Values of mean nearest-neighbour distance, transverse speed of sound and estimated Vickers hardness for 16 crystals that contain nitrogen are given below. They were calculated with UPET at the PET-MAD-S 1.6 level.

```
crystal           structure  mean nearest-neighbour distance (Å)  transverse speed of sound (km/s)  estimated Vickers hardness (GPa)
AlGa4N5                 R3m                                1.929                             4.537                                17
AlN             zinc blende                                1.892                             6.372                                20
GaIn3N4               P-43m                                2.044                             3.098                                10
Al4Ga2In2As5N3           Pm                                2.135                             3.083                                 7
In2PN                Pmc2_1                                2.274                             2.643                                 6
In5As4N                 R3m                                2.491                             2.085                                 4
Al2PN                   R3m                                2.023                             4.954                                10
Ga3In2AsN4               P1                                2.052                             3.282                                10
GaIn6As5N2              R3m                                2.398                             2.247                                 4
Ge3Sn3N8               Imm2                                1.994                             4.143                                18
AlGa2As2N              P3m1                                2.197                             2.941                                 6
B2PN                    R3m                                1.692                             7.194                                24
Al2Ga2P3N                Pm                                2.154                             4.177                                 9
Ga5AsP3N                 Cm                                2.214                             3.434                                 8
In3AsPN                Imm2                                2.403                             2.432                                 5
Ge2SnN4                 R3m                                1.979                             4.325                                19
```

The estimated Vickers hardness and the transverse speed of sound tend to increase together in this table. An exception: Ge3Sn3N8 has a higher estimated Vickers hardness than Al2PN (18 GPa against 10 GPa), yet its transverse speed of sound of 4.143 km/s is lower than the 4.954 km/s of Al2PN. GaIn3N4 is another exception. It has the higher estimated Vickers hardness (10 GPa against 9 GPa for Al2Ga2P3N), but its transverse speed of sound is lower: 3.098 km/s against 4.177 km/s. The 7 crystals that contain indium have a mean transverse speed of sound of 2.696 km/s. The others have a mean of 4.675 km/s.